Below are calculated lattice parameter c, density and lattice parameter b for 9 crystals of space group P2/c that contain oxygen. The method throughout is PET-OMat-S, and the code is UPET.

```
crystal   c (Å)  density (g/cm³)  b (Å)
WGeO4    5.0607             6.12  7.110
ZnWO4    5.0408             7.50  5.803
FeWO4    5.0913             7.10  5.802
LaTaO4   5.5064             7.56  5.777
ScTaO4   5.1622             6.71  5.748
NiWO4    5.0333             7.57  5.724
TaFeO4   5.0668             7.41  5.684
NdTaO4   5.4661             7.97  5.670
GdTaO4   5.3891             8.58  5.593
```

The lattice parameter b ranges from 5.593 Å for GdTaO4 up to 7.110 Å for WGeO4. There is a rough trend in the table: a larger lattice parameter b mostly comes with a lower density. For ZnWO4 and ScTaO4 the rule breaks down. The lattice parameter b is 5.803 Å for ZnWO4 and 5.748 Å for ScTaO4, while the density is 7.50 g/cm³ for ZnWO4 and 6.71 g/cm³ for ScTaO4, so the density of ZnWO4 is higher. The 5 crystals that contain tantalum have a mean lattice parameter b of 5.694 Å. The others average 6.110 Å.